## Calculated band gap and formation energy of crystals of space group I4_1/amd

Consider 16 crystals of space group I4_1/amd. For each of them, band gap and formation energy were calculated with LDA, using CP2K, and the results are collected in the table.

| crystal | band gap (eV) | formation energy (eV/atom) |
|---|---|---|
| TiO2 | 2.01 | -3.401 |
| ScInN2 | 1.61 | -1.156 |
| ScPO4 | 4.71 | -3.253 |
| YAsO4 | 3.99 | -2.604 |
| YSbO4 | 2.41 | -2.384 |
| ScAsO4 | 3.86 | -2.490 |
| MoB | 0.00 | -0.566 |
| YPO4 | 5.90 | -3.357 |
| YVO4 | 2.85 | -3.333 |
| CaGa2 | 0.00 | -0.540 |
| ZrS2 | 0.00 | -1.647 |
| TiAl2 | 0.00 | -0.480 |
| SiO2 | 6.49 | -2.962 |
| LaVO4 | 2.96 | -3.280 |
| ZrO2 | 3.88 | -3.747 |
| YGaN2 | 1.56 | -1.164 |

Consider the series YPO4 5.90 eV, YAsO4 3.99 eV, YSbO4 2.41 eV. One element is replaced by the next heavier member of its group each time, and each step lowers the band gap. Band gap and formation energy tend to move in opposite directions here, a larger band gap mostly coming with a lower formation energy. Compare YAsO4 with TiO2. With 3.99 eV against 2.01 eV, YAsO4 has the larger band gap, and still its formation energy is higher: -2.604 eV/atom against -3.401 eV/atom. SiO2 and ZrO2 do not follow the tendency either. Here SiO2 has the larger band gap, at 6.49 eV against 3.88 eV for ZrO2, while its formation energy is higher, with -2.962 eV/atom against -3.747 eV/atom. If only the 10 crystals that contain oxygen are taken, the mean band gap is 3.91 eV. Without them it is 0.53 eV.